This data set lists the mean nearest-neighbour distance and density of states near the Fermi level of 16 crystals of four elements, all calculated with PBE in GPAW.

\begin{tabular}{lrr}
\hline
crystal & mean nearest-neighbour distance (Å) & DOS within 0.2 eV of the Fermi level (states/eV per atom) \\
\hline
LaTiSO2 (P4/mmm) & 2.25 & 0.39 \\
ZrTaCN (P4/mmm) & 2.25 & 0.33 \\
Nb2WCN2 (P3m1) & 2.20 & 0.19 \\
ZrHf2TiN4 (Pmm2) & 2.23 & 0.36 \\
Sr2TiNbO6 (P4/mmm) & 2.15 & 0.20 \\
Ti2NbAlRu4 (R-3m) & 2.64 & 0.18 \\
MnCr3GaSn (P4mm) & 2.51 & 0.89 \\
Sr2AgAuAs2 (P-6m2) & 2.88 & 0.03 \\
Ta3V3GaGe (R3) & 2.56 & 1.56 \\
HfTa2NbC4 (Cmmm) & 2.25 & 0.32 \\
NaNbCrS4 (P2/m) & 2.48 & 0.26 \\
Li2Be2TeC (P4mm) & 2.14 & 0.17 \\
Zn4GaCdOs2 (R-3m) & 2.65 & 0.39 \\
Zn4GaHgOs2 (R-3m) & 2.64 & 0.42 \\
NbMoCN (P4/mmm) & 2.18 & 0.57 \\
Pd2Pt2SiGe3 (Pm) & 2.48 & 0.28 \\
\hline
\end{tabular}

In this table, the mean nearest-neighbour distance and the density of states near the Fermi level show no clear relation to each other. If the table is split into the 4 crystals that contain gallium and the rest, the mean density of states near the Fermi level is 0.82 states/eV per atom for the first group and 0.27 states/eV per atom for the second. The density of states near the Fermi level ranges from 0.03 states/eV per atom for Sr2AgAuAs2 to 1.56 states/eV per atom for Ta3V3GaGe.